We calculated the Poisson's ratio and density of 16 crystals of three elements with PBEsol, running the calculations in Quantum ESPRESSO 7.5. The table gathers the results.

```
crystal   structure  Poisson's ratio  density (g/cm³)
Hg3PbTe4      P-43m           0.4465            7.277
Cu6AuPd       Fm-3m           0.3363           11.413
Co3PtSi4         R3           0.3339            8.791
TlCu2S2      I4/mmm           0.3170            7.214
Sc2AlN3      Cmc2_1           0.3140            3.643
In2SbP        P-4m2           0.3023            5.324
ZrFe2Si2     I4/mmm           0.2932            6.421
TiPdSi        P-62m           0.2916            6.958
MgPb2S3        Immm           0.2915            6.424
SrAgO2       P4/mmm           0.2874            6.499
Rb2BrF       P4/mmm           0.2770            3.367
Al4AsP3        Amm2           0.2733            2.724
BaSrTe2      P4/mmm           0.2585            5.083
Na4H3I        Pm-3m           0.2310            2.068
Be4Te3S       P-43m           0.2242            4.706
ScAl5N6        C2/m           0.1863            4.152
```

Start by finding the ends of the range. Hg3PbTe4 has the highest Poisson's ratio in the table, 0.4465, and ScAl5N6 has the lowest Poisson's ratio, 0.1863. In this table, density and Poisson's ratio tend to move in the same direction, with a higher density in most cases pairing with a higher Poisson's ratio. Not every pair follows this rule. SrAgO2 has a higher density than Sc2AlN3 (6.499 g/cm³ against 3.643 g/cm³), yet its Poisson's ratio is lower: 0.2874 against 0.3140. A close match in density does not mean a close match in Poisson's ratio. With 7.277 g/cm³ and 7.214 g/cm³, Hg3PbTe4 and TlCu2S2 are nearly equal in density, yet their Poisson's ratio is 0.4465 and 0.3170.